Crystals of space group P4/nmm and their minimum direct gaps

The minimum direct gaps of 10 crystals of space group P4/nmm were calculated with G0W0@PBE in ABINIT, and the results are collected in the following table. The calculations were performed on structures relaxed beforehand with PBE+D3(BJ). The mean atomic mass is included for reference. It is derived from the formula rather than from the calculations.

\begin{tabular}{lrr}
\hline
crystal & mean atomic mass (u) & minimum direct gap (eV) \\
\hline
BiBrO & 102 & 3.55 \\
LiHO & 8 & 7.49 \\
YIO & 77 & 5.11 \\
CaHBr & 40 & 6.19 \\
AgI & 117 & 2.13 \\
BiIO & 117 & 2.70 \\
LaIO & 94 & 5.42 \\
SrHBr & 56 & 5.63 \\
SrHI & 72 & 4.74 \\
NaHO & 13 & 6.37 \\
\hline
\end{tabular}

A larger minimum direct gap is, for most entries, accompanied by a lower mean atomic mass. This does not apply to every pair. LaIO has a larger minimum direct gap than SrHI (5.42 eV and 4.74 eV) and nevertheless a higher mean atomic mass (94 u and 72 u).